Here we look at 11 crystals that contain ruthenium. For each one, r2SCAN calculations in VASP gave the formation energy and density shown in the table.

| crystal | structure | formation energy (eV/atom) | density (g/cm³) |
|---|---|---|---|
| CuRuSi2 | P4/mmm | −0.0928 | 7.2 |
| AlCuRu | Imma | −0.1678 | 8.2 |
| Ni2Ru5Si2Ge2 | P3m1 | −0.2142 | 9.2 |
| Ta5NbRu6 | C2/m | −0.3446 | 14.0 |
| AlRu2Mo | Heusler | −0.3591 | 9.6 |
| RuSi | NiAs type | −0.4031 | 7.6 |
| PtRuSiGe | Pm | −0.5410 | 11.1 |
| Ti2AlRu3 | P4/mmm | −0.8518 | 8.4 |
| Al8Pt7Ru | Pm-3m | −0.9851 | 12.3 |
| TiAlRhRu | P4mm | −0.9969 | 8.3 |
| Ba3CaRu2Se9 | P-3m1 | −1.1065 | 5.6 |

In this table, formation energy and density show no clear relation. The 4 crystals that contain silicon have a mean formation energy of −0.3128 eV/atom, the others one of −0.6874 eV/atom.